The ionisation energy, energy above the bulk and layer spacing of sheets that contain sulfur

Calculations with rev-vdW-DF2 in Quantum ESPRESSO gave the ionisation energy, energy above the bulk and layer spacing of 7 sheets that contain sulfur. The table below shows the results.

\begin{tabular}{lrrrr}
\hline
crystal & form & ionisation energy (eV) & energy above the bulk (J/m²) & layer spacing (Å) \\
\hline
PdPtS4 & 2 layers & 5.77 & 0.447 & 4.908 \\
Ge2SeS & 4 layers & 4.90 & 0.539 & 5.387 \\
ZrS2 & 4 layers & 6.52 & 0.343 & 5.830 \\
Sn2SeS3 & 2 layers & 6.37 & 0.287 & 5.991 \\
MoS2 & 2 layers & 5.72 & 0.384 & 6.190 \\
WS2 & 5 layers & 5.36 & 0.393 & 6.217 \\
GaS & 4 layers & 5.91 & 0.269 & 7.756 \\
\hline
\end{tabular}

The energy above the bulk ranges from 0.269 J/m² for GaS to 0.539 J/m² for Ge2SeS. The energy above the bulk and the ionisation energy tend to move in opposite directions. A higher energy above the bulk usually goes with a lower ionisation energy. The tendency does not hold for ZrS2 and GaS. The energy above the bulk of ZrS2 is higher: 0.343 J/m² against 0.269 J/m². But its ionisation energy is higher: 6.52 eV against 5.91 eV.